Below are the shear modulus, bulk modulus and elastic constant C11 of 10 crystals that contain fluorine. All values come from calculations with PET-MAD-S 1.6 in UPET.

```
crystal,shear modulus (GPa),bulk modulus (GPa),C11 (GPa)
NbSF2 (P4/mmm),42.18,105.06,246
Sr2NF (R-3m),41.44,57.28,122
Ba2CaF6 (P-3m1),25.27,65.32,93
Y3SiF5 (P-62m),24.59,61.46,122
Li2AgHF2 (P-3m1),20.31,57.13,103
Rb2CuBiF6 (P4/mmm),19.10,41.99,127
SrGeF6 (Fm-3m),18.83,55.35,147
KAgSnF6 (F-43m),9.40,43.68,74
BaGaCuF6 (P312),9.34,60.16,83
CsTlBrF (P4mm),4.54,14.99,22
```

The bulk modulus ranges from 14.99 GPa for CsTlBrF to 105.06 GPa for NbSF2. The bulk modulus mostly follows the shear modulus: crystals with a higher shear modulus generally show a higher bulk modulus. Compare Rb2CuBiF6 with BaGaCuF6: the shear modulus is higher for Rb2CuBiF6 (19.10 GPa) than for BaGaCuF6 (9.34 GPa), while the bulk modulus of Rb2CuBiF6 (41.99 GPa) is lower than that of BaGaCuF6 (60.16 GPa). This is an exception to the tendency.